# Mean nearest-neighbour distance and surface energy of films with (100) faces

This table lists the mean nearest-neighbour distance and surface energy of 12 films with (100) faces, calculated with SevenNet-0 in SevenNet.

```
crystal        crystal structure    film  mean nearest-neighbour distance (Å)  surface energy (J/m²)
TaW(100)                    Cmmm   4.9 Å                                2.685                  3.446
Nb2AsP(100)                 Imm2   5.0 Å                                2.517                  1.938
W2MoSi6(100)                C2/m  17.8 Å                                2.559                  1.731
MoSiGe(100)                 I4mm   8.1 Å                                2.588                  1.338
Al3Ni2Pt(100)               Cmmm   6.2 Å                                2.496                  1.110
ZrTa2Ga9(100)               C2/m  20.7 Å                                2.686                  0.874
Si2GeC(100)               Pmn2_1  10.1 Å                                2.012                  0.836
VO2(100)                P4_2/mnm  11.5 Å                                1.850                  0.636
NaAs(100)             P2_12_12_1  14.8 Å                                2.732                  0.293
K2MgCl4(100)              I4/mmm   4.9 Å                                2.668                  0.133
KNi2Se2(100)              I4/mmm   3.9 Å                                2.457                  0.078
Ga3SbS4(100)              I4/mmm   8.2 Å                                2.549                 −0.093
```

The values of the mean nearest-neighbour distance and of the surface energy appear unrelated across these crystals. Within the table, the mean nearest-neighbour distance is largest for NaAs(100), at 2.732 Å, and smallest for VO2(100), at 1.850 Å. Nb2AsP(100) and Ga3SbS4(100) differ little in the mean nearest-neighbour distance, at 2.517 Å and 2.549 Å, but their surface energy, 1.938 J/m² and −0.093 J/m², is distinctly different.